# Results for crystals of space group P4/mmm: Fermi velocity and mean nearest-neighbour distance

This table holds Fermi velocity and mean nearest-neighbour distance for 10 crystals of space group P4/mmm. The values come from PBE calculations run in SIESTA 5.4.2.

| crystal | mean Fermi velocity (×10⁵ m/s) | mean nearest-neighbour distance (Å) |
|---|---|---|
| NaLiO2 | 1.1 | 2.259 |
| CaLa | 3.2 | 3.700 |
| MgTi | 3.2 | 2.916 |
| ScTa | 3.2 | 2.890 |
| Mn2ZnCd | 3.3 | 2.709 |
| CoRu2W | 3.8 | 2.671 |
| CoRuSi2 | 4.0 | 2.463 |
| CdHgS2 | 4.4 | 2.775 |
| Al2CoNi | 4.7 | 2.485 |
| TaRh2Ir | 5.5 | 2.753 |

For these crystals, the Fermi velocity and the mean nearest-neighbour distance show no evident connection. No crystal here exceeds the Fermi velocity of TaRh2Ir, which is 5.5 ×10⁵ m/s, and none falls below that of NaLiO2, which is 1.1 ×10⁵ m/s.